Results for iodine-doped crystals: distance to the site's neighbours, change in volume per atom, maximum gap near the Fermi level and substitution energy

The values below were calculated, not measured. They cover distance to the site's neighbours, change in volume per atom, maximum gap near the Fermi level and substitution energy for 9 iodine-doped crystals and were obtained with PBE+D3(BJ) in VASP 6.6.1.

\begin{tabular}{lrrrrrr}
\hline
crystal & crystal structure & defect & mean distance to neighbours (Å) & change in volume (\%) & max. gap near the Fermi level (eV) & substitution energy (eV) \\
\hline
WMoTe2Se2 & P3m1 & I-doped, cell of 24 atoms & 2.748 & 1.2 & 0.448 & 1.37 \\
MoSeS & Pm & I-doped, cell of 24 atoms & 2.760 & 1.6 & 0.504 & 1.33 \\
W4TeSe7 & P3m1 & I-doped, cell of 48 atoms & 2.773 & 0.8 & 0.297 & 1.76 \\
Mo2Se3S & P3m1 & I-doped, cell of 36 atoms & 2.775 & 1.8 & 0.457 & 1.65 \\
MoS2 & P6\_3/mmc & I-doped, +1\% biaxial strain in the (0001) plane, cell of 24 atoms & 2.779 & 2.3 & 0.410 & 1.87 \\
W4SeS7 & P3m1 & I-doped, cell of 48 atoms & 2.794 & 1.6 & 0.252 & 2.37 \\
GaInSeS & R3m & I-doped, cell of 28 atoms & 2.825 & 2.3 & 0.689 & 1.28 \\
Sn3Se4S2 & Cm & I-doped, cell of 27 atoms & 3.057 & 4.4 & 0.592 & 0.08 \\
Sb2S3 & R-3m & I-doped, cell of 35 atoms & 3.137 & 4.3 & 0.356 & 0.38 \\
\hline
\end{tabular}

In change in volume per atom, the table spanned 0.8 % (I-doped W4TeSe7) to 4.4 % (I-doped Sn3Se4S2). In most pairs of crystals, the one with the larger distance to the site's neighbours also had the larger change in volume per atom. The comparison of I-doped W4SeS7 with I-doped Mo2Se3S ran the other way. With 2.794 Å against 2.775 Å, I-doped W4SeS7 had the larger distance to the site's neighbours, yet its change in volume per atom of 1.6 % was smaller than the 1.8 % of I-doped Mo2Se3S. Averaged over the 3 crystals that contain tungsten, the change in volume per atom was 1.2 %. For the rest it was 2.8 %.